### Exercise on films that contain oxygen: electron affinity and minimum direct gap

For this exercise we calculated the electron affinity and minimum direct gap of 12 films that contain oxygen with PBE+D3(BJ), using Quantum ESPRESSO, and collected the results in the table. We did not relax the structures again, since they had already been relaxed with PBE.

| crystal | crystal structure | film | electron affinity (eV) | minimum direct gap (eV) |
|---|---|---|---|---|
| Ge2Sn3O10(001) | – | 8 Å, Ge at the surface | 6.9 | 0.638 |
| GeSnO4(010) | Pmn2_1 | 9.3 Å | 6.6 | 1.457 |
| GeO2(100) | rutile | 9.0 Å | 6.4 | 1.965 |
| SnO2(001) | – | 8 Å, Sn at the surface | 6.0 | 0.472 |
| ZnSnO3(100) | C2/m | 19.0 Å | 5.5 | 0.637 |
| Zn3Se2O(10-10) | – | 10 Å, O at the surface | 4.6 | 0.919 |
| SiGeO4(100) | P-42_1m | 4.4 Å | 4.1 | 3.707 |
| MgZnO2(11-20) | P3m1 | 9.9 Å | 3.7 | 2.072 |
| Bi2SeO2(101) | I4/mmm | 3.7 Å | 3.4 | 1.916 |
| MgO(001) | rock salt | 4.2 Å | 2.0 | 3.324 |
| LaClO(100) | P4/nmm | 10.3 Å | 1.6 | 4.225 |
| LaLuO3(11-20) | P3m1 | 7.5 Å | 1.4 | 3.079 |

Of the crystals in the table, LaClO(100) has the largest minimum direct gap, 4.225 eV, and SnO2(001) has the smallest, 0.472 eV. Compare the minimum direct gap with the electron affinity: where the first is larger, the second is usually smaller.

The tendency does not hold for GeSnO4(010) and ZnSnO3(100). The minimum direct gap of GeSnO4(010) is larger, 1.457 eV against 0.637 eV, but its electron affinity, 6.6 eV, is larger than that of ZnSnO3(100), 5.5 eV. Another case that goes against the trend involves GeO2(100) and Zn3Se2O(10-10). Although the minimum direct gap of GeO2(100) (1.965 eV) is larger than that of Zn3Se2O(10-10) (0.919 eV), the electron affinity of GeO2(100) (6.4 eV) is larger than that of Zn3Se2O(10-10) (4.6 eV). The 4 crystals that contain tin have a mean minimum direct gap of 0.801 eV, the others one of 2.651 eV.